## Calculated band gap, electron affinity and ionisation energy of films with (110) faces

Calculated values of band gap, electron affinity and ionisation energy are reported here for 7 films with (110) faces. All calculations used SCAN as implemented in VASP 6.6.1. Relaxation of the structures had been done separately with r2SCAN.

```
crystal      crystal structure    film  band gap (eV)  electron affinity (eV)  ionisation energy (eV)
ScAsO4(110)           I4_1/amd   4.8 Å          3.902                     4.3                    8.24
GeO2(110)                I-42d   5.4 Å          2.870                     5.5                    8.35
SrS(110)             rock salt  12.7 Å          2.563                     1.7                    4.29
CdS(110)           zinc blende   8.2 Å          2.037                     4.2                    6.29
SrTe(110)            rock salt  11.9 Å          1.774                     2.4                    4.20
ZrCoBi(110)       half-Heusler   4.4 Å          0.319                     3.7                    4.03
AlSb(110)          zinc blende   6.6 Å          0.219                     4.9                    5.13
```

Where the ionisation energy is higher, the electron affinity is usually larger too. SrS(110) and ZrCoBi(110) do not follow this tendency. SrS(110) has the higher ionisation energy (4.29 eV against 4.03 eV), but its electron affinity is smaller (1.7 eV against 3.7 eV). The largest electron affinity in the table belongs to GeO2(110) (5.5 eV), the smallest to SrS(110) (1.7 eV).